For 9 crystals that contain nitrogen, the elastic constant C44, Debye temperature, mean nearest-neighbour distance and Poisson's ratio listed here were obtained from calculations with PET-OMat-S+D3(BJ), carried out in UPET 0.3.1.

```
crystal     structure  C44 (GPa)  elastic Debye temperature (K)  mean nearest-neighbour distance (Å)  Poisson's ratio
Sc5InN6        P4/mmm     140.60                            769                               2.2262            0.210
YScAlN3          P3m1     123.71                            723                               2.2086            0.249
YScN2        I4_1/amd     132.46                            713                               2.2765            0.194
Y2Sc3In2N7        R3m      95.39                            604                               2.2995            0.247
AlGa4InN6          R3      88.27                            598                               1.9429            0.252
YScIn2N4         P4mm     116.64                            560                               2.2599            0.237
YInN2        I4_1/amd     108.79                            513                               2.3140            0.253
YScGa2N4          I-4      73.79                            412                               2.0274            0.361
YScN2           P-4m2      56.55                            394                               2.1579            0.370
```

At the upper end of the range in Poisson's ratio stands YScN2 (P-4m2), with 0.370. At the lower end stands YScN2 (I4_1/amd), with 0.194. In general, a higher Poisson's ratio is accompanied by a lower elastic constant C44, though the relation is not strict. Compare Sc5InN6 and YScN2 (I4_1/amd): the Poisson's ratio is higher for Sc5InN6 (0.210 against 0.194), whereas the elastic constant C44 of Sc5InN6 is higher (140.60 GPa against 132.46 GPa). This does not follow the tendency. A mean Poisson's ratio of 0.240 is found for the 5 crystals that contain indium, and one of 0.293 for all other crystals in the table.

It should be borne in mind that such calculations do not establish whether all these crystals can be made. Some of them are purely hypothetical.